Table of volume per atom and lattice parameter c for crystals of space group Ccce

Calculations with PBEsol in VASP give the volume per atom and lattice parameter c for each of the 15 crystals of space group Ccce in the table.

| crystal | volume per atom (Å³) | c (Å) |
|---|---|---|
| Ga4Pt | 17.42 | 5.528 |
| ZnAl4 | 17.46 | 5.517 |
| PtSn4 | 23.48 | 6.390 |
| CuSi4 | 14.29 | 5.423 |
| La2WO6 | 14.63 | 5.728 |
| Al4Cu | 16.55 | 5.536 |
| Y2WO6 | 12.64 | 5.424 |
| AuPb4 | 28.23 | 6.775 |
| PdPb4 | 26.87 | 6.568 |
| PdSn4 | 23.56 | 6.410 |
| Ga4Ag | 18.18 | 5.574 |
| NiSn4 | 22.22 | 6.240 |
| In4Au | 24.22 | 6.382 |
| CuSb4 | 24.25 | 6.447 |
| ZnPb4 | 28.01 | 6.871 |

On the whole, the volume per atom and the lattice parameter c rise together: where the volume per atom is larger, the lattice parameter c is mostly larger too. The trend does not hold for ZnAl4 and La2WO6. Although ZnAl4 has the larger volume per atom, 17.46 Å³ compared with 14.63 Å³, its lattice parameter c of 5.517 Å is smaller than that of La2WO6, 5.728 Å. A mean volume per atom of 27.70 Å³ is found for the 3 crystals that contain lead, against 19.07 Å³ for the remaining ones.